### Results for crystals that contain lead: density and Poisson's ratio

Listed here are density and Poisson's ratio for 12 crystals that contain lead. They were obtained from calculations with Quantum ESPRESSO at the PBEsol level. The mean atomic mass requires no calculation beyond the formula of each crystal.

<table>
<tr><th>crystal</th><th>structure</th><th>mean atomic mass (u)</th><th>density (g/cm³)</th><th>Poisson's ratio</th></tr>
<tr><td>Mg4SiPb</td><td>P4/mmm</td><td>55</td><td>3.9</td><td>0.229</td></tr>
<tr><td>Ca3PbO</td><td>Pm-3m</td><td>69</td><td>5.2</td><td>0.175</td></tr>
<tr><td>Sr6SnPbO2</td><td>Fm-3m</td><td>88</td><td>5.5</td><td>0.182</td></tr>
<tr><td>Y3PbS4</td><td>Pm-3m</td><td>75</td><td>5.8</td><td>0.289</td></tr>
<tr><td>Ba3PbTe4</td><td>Pm-3m</td><td>141</td><td>5.9</td><td>0.281</td></tr>
<tr><td>SiGe2Pb</td><td>P-4m2</td><td>95</td><td>6.1</td><td>0.271</td></tr>
<tr><td>Sc3PbC</td><td>Pm-3m</td><td>71</td><td>6.4</td><td>0.187</td></tr>
<tr><td>LaPbS2</td><td>P4/mmm</td><td>103</td><td>6.7</td><td>0.342</td></tr>
<tr><td>PbS</td><td>NiAs type</td><td>120</td><td>7.6</td><td>0.300</td></tr>
<tr><td>SnPb3</td><td>Cu3Au type</td><td>185</td><td>10.6</td><td>0.382</td></tr>
<tr><td>LaPdPb2</td><td>P4/mmm</td><td>165</td><td>10.9</td><td>0.338</td></tr>
<tr><td>Pd3Pb</td><td>Cu3Au type</td><td>132</td><td>13.3</td><td>0.344</td></tr>
</table>

In general, the density is higher where the Poisson's ratio is higher. The relation is a tendency, not a rule. A counterexample is Y3PbS4 against Sc3PbC: its Poisson's ratio is higher (0.289 against 0.187), but its density of 5.8 g/cm³ is lower than the 6.4 g/cm³ of Sc3PbC. A further exception is Mg4SiPb. Its Poisson's ratio is higher than that of Sr6SnPbO2 (0.229 against 0.182), yet its density is lower (3.9 g/cm³ against 5.5 g/cm³). With almost equal Poisson's ratios, 0.342 for LaPbS2 and 0.338 for LaPdPb2, the two crystals differ clearly in density, at 6.7 g/cm³ and 10.9 g/cm³. The highest Poisson's ratio in the table belongs to SnPb3 (0.382), the lowest to Ca3PbO (0.175).